**Computed minimum direct gap, electron affinity, surface energy and mean nearest-neighbour distance of films that contain hafnium**

This table holds calculated minimum direct gap, electron affinity, surface energy and mean nearest-neighbour distance for 6 films that contain hafnium. The calculations used PBE and were run in CP2K.

```
crystal	crystal structure	film	minimum direct gap (eV)	electron affinity (eV)	surface energy (J/m²)	mean nearest-neighbour distance (Å)
HfC(110)	zinc blende	14.3 Å	0.40	2.926	2.0	2.1375
HfO2(101)	P4_2/nmc	11.9 Å	4.39	2.627	1.3	2.0444
HfSnO4(100)	Cmmm	13.4 Å	1.28	6.267	0.9	2.0358
ZrHfO4(100)	Cmmm	6.8 Å	4.03	3.358	0.8	1.9889
CaHfTeO2(100)	I4mm	3.8 Å	1.68	2.720	0.6	2.2097
BaHfS3(11-20)	P3m1	8.9 Å	1.98	2.388	0.0	2.5629
```

The mean nearest-neighbour distance is largest for BaHfS3(11-20) (2.5629 Å) and smallest for ZrHfO4(100) (1.9889 Å). The mean nearest-neighbour distance and the electron affinity tend to move in opposite directions in this set. HfC(110) does not follow this: its mean nearest-neighbour distance is larger than that of HfO2(101) (2.1375 Å against 2.0444 Å), yet its electron affinity is larger (2.926 eV against 2.627 eV). Although HfO2(101) and HfSnO4(100) match closely in mean nearest-neighbour distance (2.0444 Å against 2.0358 Å), their electron affinity is clearly different (2.627 eV against 6.267 eV).